**The Fermi velocities of crystals of three elements**

My calculations with revPBE in SIESTA gave the Fermi velocities of the 15 crystals of three elements shown in the table. All structures were taken from an earlier relaxation with PBE. The mean atomic mass follows from the formula of each crystal and was not obtained from the calculations.

| crystal | structure | mean atomic mass (u) | mean Fermi velocity (×10⁵ m/s) |
|---|---|---|---|
| Fe2TeSe | P-6m2 | 79.6 | 1.18 |
| VNi2Pb | Heusler | 93.9 | 1.73 |
| HfRuN2 | P-3m1 | 76.9 | 2.03 |
| FeCoNi2 | F-43m | 58.0 | 2.22 |
| Fe2CoNi | P4/mmm | 57.3 | 2.44 |
| NbMnP2 | P-3m1 | 52.4 | 3.15 |
| PdWSi | I4mm | 106.1 | 3.18 |
| HfVN2 | P-3m1 | 64.4 | 3.43 |
| VMnN2 | R-3m | 33.5 | 3.65 |
| HfMoN2 | P-3m1 | 75.6 | 3.94 |
| HfTiN2 | P-3m1 | 63.6 | 4.13 |
| HfWN2 | P-3m1 | 97.6 | 4.15 |
| ZrMoN2 | P-6m2 | 53.8 | 4.52 |
| HfNbN2 | P-6m2 | 74.9 | 4.56 |
| CuRh2Sn | Heusler | 97.0 | 5.06 |

At the top of the range for Fermi velocity is CuRh2Sn with 5.06 ×10⁵ m/s, and at the bottom is Fe2TeSe with 1.18 ×10⁵ m/s. The Fermi velocity and the mean atomic mass do not seem to be related in any clear way here. HfTiN2 and HfWN2 have nearly the same Fermi velocity (4.13 ×10⁵ m/s and 4.15 ×10⁵ m/s), but their mean atomic masses are clearly different, at 63.6 u and 97.6 u.